In VASP 6.6.1, with PBEsol, the work function and surface energy were calculated for 7 films with (0001) faces, and the table reports the results.

| crystal | crystal structure | film | work function (eV) | surface energy (J/m²) |
|---|---|---|---|---|
| MgCd3(0001) | P6_3/mmc | 10.0 Å | 4.1 | 0.55 |
| Cu(0001) | hcp | 8.3 Å | 5.0 | 1.60 |
| Pd(0001) | P6_3/mmc | 15.8 Å | 5.4 | 1.63 |
| Ti(0001) | hcp | 9.2 Å | 4.5 | 2.15 |
| MoSi2(0001) | P6_222 | 8.8 Å | 4.3 | 2.30 |
| Co(0001) | hcp | 15.9 Å | 5.1 | 2.53 |
| TaMo4(0001) | R-3m | 4.6 Å | 3.9 | 3.16 |

The largest work function in the table belongs to Pd(0001) (5.4 eV), the smallest to TaMo4(0001) (3.9 eV). For these crystals, knowing the surface energy says little about the work function.